### Computed minimum direct gaps for a set of crystals that contain hafnium

Calculated values of the minimum direct gaps are presented for 19 crystals that contain hafnium. The calculations were carried out with GPAW 26.7.0 at the WC level. Structural relaxation was carried out beforehand at the PBEsol level. Values of the mean atomic mass are derived from the formula rather than from the calculations. These calculations give no indication of whether each crystal can be synthesised, and some of them have so far been proposed only on paper.

| crystal | minimum direct gap (eV) | mean atomic mass (u) |
|---|---|---|
| Hf3SnS8 (I-42m) | 1.2 | 76 |
| HfTiGe2O8 (C2/m) | 1.4 | 42 |
| HfSi3Ge2N8 (C2) | 1.9 | 37 |
| HfSnO4 (P-4m2) | 2.0 | 60 |
| HfTiO4 (Pmma) | 2.1 | 48 |
| ZrHf2TiO8 (P2/m) | 2.4 | 52 |
| Hf3SiO8 (P2/m) | 2.9 | 58 |
| HfSi3O8 (C2/m) | 3.2 | 33 |
| ZrHfTi2O8 (I-4) | 3.3 | 41 |
| Sr2HfO4 (I4/mmm) | 3.7 | 60 |
| SrHfO3 (P4/mbm) | 3.8 | 63 |
| HfO2 (rutile) | 3.9 | 70 |
| HfTi2O6 (C2) | 3.9 | 41 |
| Mg4ZrHfO8 (C2/m) | 4.0 | 35 |
| SrHfO3 (Imma) | 4.1 | 63 |
| SrHfO3 (Pnma) | 4.2 | 63 |
| Y2HfTiO7 (Cm) | 4.3 | 47 |
| CaHfO2F2 (R3m) | 4.6 | 48 |
| HfSi3O8 (C2) | 5.3 | 33 |

Values of the minimum direct gap range from 1.2 eV for Hf3SnS8 to 5.3 eV for HfSi3O8 (C2). Within this set, the mean atomic mass shows no evident dependence on the minimum direct gap.